On the Debye temperature, volume per atom and longitudinal speed of sound of crystals that contain palladium

For 14 crystals that contain palladium, the table gives the Debye temperature, volume per atom and longitudinal speed of sound as calculated with EAM in LAMMPS.

| crystal | elastic Debye temperature (K) | volume per atom (Å³) | longitudinal speed of sound (km/s) |
|---|---|---|---|
| CoNi2Pd (P-6m2) | 342.9 | 12.149 | 4.82 |
| Fe2CoNi4Pd (Pmmm) | 362.4 | 11.683 | 4.97 |
| NiPd (WC type) | 298.0 | 13.268 | 4.54 |
| CoNi2Pd (I-4m2) | 352.8 | 12.109 | 4.94 |
| NiPd2Pt (Pmm2) | 285.9 | 13.812 | 4.61 |
| NiPd (P-3m1) | 304.7 | 13.153 | 4.53 |
| Fe2PdPt (P3m1) | 279.0 | 13.123 | 4.24 |
| Pd5Mo (P-62m) | 247.5 | 15.353 | 4.35 |
| Co3Pd (Cu3Au type) | 359.0 | 12.268 | 5.13 |
| Fe2PdPt (Pmmm) | 298.1 | 13.004 | 4.47 |
| Ni2PdPt2 (Cm) | 273.0 | 13.182 | 4.40 |
| PdPt3 (Pmmm) | 249.9 | 14.903 | 4.37 |
| CoNi2PdPt (Pc) | 307.9 | 12.551 | 4.60 |
| Ni3Pd2 (C2/m) | 301.4 | 12.719 | 4.54 |

With 5.13 km/s, Co3Pd has the highest longitudinal speed of sound of all, while the longitudinal speed of sound of Fe2PdPt (P3m1), 4.24 km/s, is the lowest in the table. The Debye temperature and the longitudinal speed of sound mostly rise together: crystals with a higher Debye temperature usually show a higher longitudinal speed of sound. NiPd (P-3m1) and NiPd2Pt depart from this pattern. The Debye temperature is higher for NiPd (P-3m1) (304.7 K) than for NiPd2Pt (285.9 K), yet the longitudinal speed of sound of NiPd (P-3m1), at 4.53 km/s, is lower than the 4.61 km/s found for NiPd2Pt. Among the crystals, 5 contain cobalt. Their longitudinal speeds of sound average 4.89 km/s, those of the others 4.45 km/s.